For 7 crystals that contain tantalum, the minimum optical phonon frequency, electronic permittivity and effective hole mass given below were calculated with PBEsol in VASP 6.6.1.

\begin{tabular}{lrrrr}
\hline
crystal & structure & min. optical phonon at Γ (cm⁻¹) & electronic relative permittivity & hole mass (mₑ) \\
\hline
TaAlPb2O6 & Fm-3m & 23.31 & 6.59 & 0.429 \\
KLiTa2O6 & C2 & 63.41 & 3.75 & 1.605 \\
YTaO4 & I4\_1/amd & 85.70 & 3.95 & 4.849 \\
Ta2ZnO6 & P4\_2/mnm & 39.75 & 5.69 & 1.885 \\
TaAlO4 & Cmmm & 108.02 & 4.70 & 1.640 \\
MgTa2O6 & P4\_2/mnm & 38.41 & 5.18 & 1.968 \\
NaTaO3 & Pnma & 60.62 & 5.34 & 1.922 \\
\hline
\end{tabular}

The minimum optical phonon frequency ranges from 23.31 cm⁻¹ for TaAlPb2O6 to 108.02 cm⁻¹ for TaAlO4. The electronic permittivity broadly decreases as the minimum optical phonon frequency increases across the table. TaAlO4 is an exception: its minimum optical phonon frequency is higher than that of KLiTa2O6 (108.02 cm⁻¹ against 63.41 cm⁻¹), yet its electronic permittivity is higher (4.70 against 3.75).